The table lists mean nearest-neighbour distance, minimum optical phonon frequency and elastic constant C11 for 9 crystals of space group P4_2/mnm that contain oxygen, calculated with PET-OMat-S in UPET 0.3.1.

```
crystal	mean nearest-neighbour distance (Å)	min. optical phonon at Γ (cm⁻¹)	C11 (GPa)
Ta2ZnO6	2.0088	30	240.3
MgO	1.9734	101	122.7
TiO2	1.9622	-119	260.4
ZnO	1.9712	55	145.2
CaTa2O6	2.0342	41	233.1
Ta2PtO6	2.0258	55	225.8
Ta2PdO6	2.0192	49	243.6
ZrO2	2.1161	77	230.6
HfNb2O6	2.0364	-39	304.4
```

On the whole, minimum optical phonon frequency decreases as elastic constant C11 increases. Entries with a higher elastic constant C11 mostly show a lower minimum optical phonon frequency. ZrO2 and ZnO deviate from this tendency. ZrO2 has the higher elastic constant C11 of the two (230.6 GPa against 145.2 GPa), yet its minimum optical phonon frequency is higher than that of ZnO (77 cm⁻¹ against 55 cm⁻¹). Elastic constant C11 ranges from 122.7 GPa for MgO to 304.4 GPa for HfNb2O6. A negative value in this table is to be read as an imaginary frequency. Where one occurs, the structure is not stable in the form considered.